# Films that contain potassium compared by electron affinity and minimum direct gap

For 10 films that contain potassium, the electron affinity and minimum direct gap below were calculated with PBE0@PBE in GPAW. A separate method, PBEsol, was used to relax the structures first.

```
crystal           crystal structure                    film  electron affinity (eV)  minimum direct gap (eV)
KLiZnS2(100)                  I-4m2                   7.8 Å                     2.1                     4.48
KSnAs(10-10)                      –  7 Å, As at the surface                     2.3                     1.73
RbKCl2(11-20)                  R-3m                   9.0 Å                     0.8                     6.35
Rb2K3Cl5(010)                  C2/m                   8.0 Å                     0.7                     6.17
K2PtCl6(110)                  Fm-3m                   3.4 Å                     3.8                     4.49
KBrO3(11-20)                      –  12 Å, O at the surface                     1.6                     6.30
KAgCl2(001)                       –  11 Å, K at the surface                     0.8                     5.51
K2S3(100)                    Cmc2_1                   7.1 Å                     2.2                     3.52
K2SiF6(110)                   Fm-3m                  11.5 Å                     0.8                     9.76
K2Sn2SbAs(10-10)                  –  7 Å, Sb at the surface                     2.6                     1.61
```

K2SiF6(110) has the largest minimum direct gap in the table, 9.76 eV. K2Sn2SbAs(10-10) has the smallest minimum direct gap, 1.61 eV. As a tendency, the electron affinity is smaller where the minimum direct gap is larger. An exception: RbKCl2(11-20) has a larger minimum direct gap than Rb2K3Cl5(010) (6.35 eV against 6.17 eV), and still its electron affinity of 0.8 eV is larger than that of Rb2K3Cl5(010), 0.7 eV. A near-equal minimum direct gap (4.48 eV against 4.49 eV) does not give KLiZnS2(100) and K2PtCl6(110) a similar electron affinity. It is 2.1 eV for KLiZnS2(100) and 3.8 eV for K2PtCl6(110).